Below are 15 crystals of space group Cmmm with their volume per atom and density. The values come from calculations with LDA, run in CP2K 2026.2. The mean atomic mass comes from the chemical formula, not from the calculations.

| crystal | volume per atom (Å³) | density (g/cm³) | mean atomic mass (u) |
|---|---|---|---|
| Mg5ZnO6 | 9.295 | 4.2 | 24 |
| ZrSiO4 | 10.053 | 5.0 | 31 |
| Al3Ni5 | 10.867 | 7.2 | 47 |
| GeSn3O8 | 11.032 | 7.0 | 46 |
| AlIn3N4 | 11.408 | 7.8 | 53 |
| Y2AlGaN4 | 12.050 | 5.7 | 41 |
| TiSi | 13.780 | 4.6 | 38 |
| ZrTi2N | 14.308 | 5.8 | 50 |
| VCdO3 | 15.660 | 4.5 | 42 |
| AlGa | 16.725 | 4.8 | 48 |
| Al4Sb3P | 19.829 | 5.3 | 63 |
| Mg6Te5Se | 24.967 | 4.8 | 72 |
| La3Pb7 | 28.613 | 10.8 | 187 |
| Rb2Ca2BrCl5 | 29.628 | 2.8 | 51 |
| SnPb3Te4 | 31.699 | 8.2 | 156 |

The volume per atom and the mean atomic mass tend to go together. A larger volume per atom usually comes with a higher mean atomic mass. One exception is TiSi against Al3Ni5. TiSi has the larger volume per atom (13.780 Å³ against 10.867 Å³), but its mean atomic mass is lower: 38 u against 47 u. Of these crystals, 4 contain oxygen. Their mean volume per atom is 11.510 Å³, against 19.443 Å³ for the others.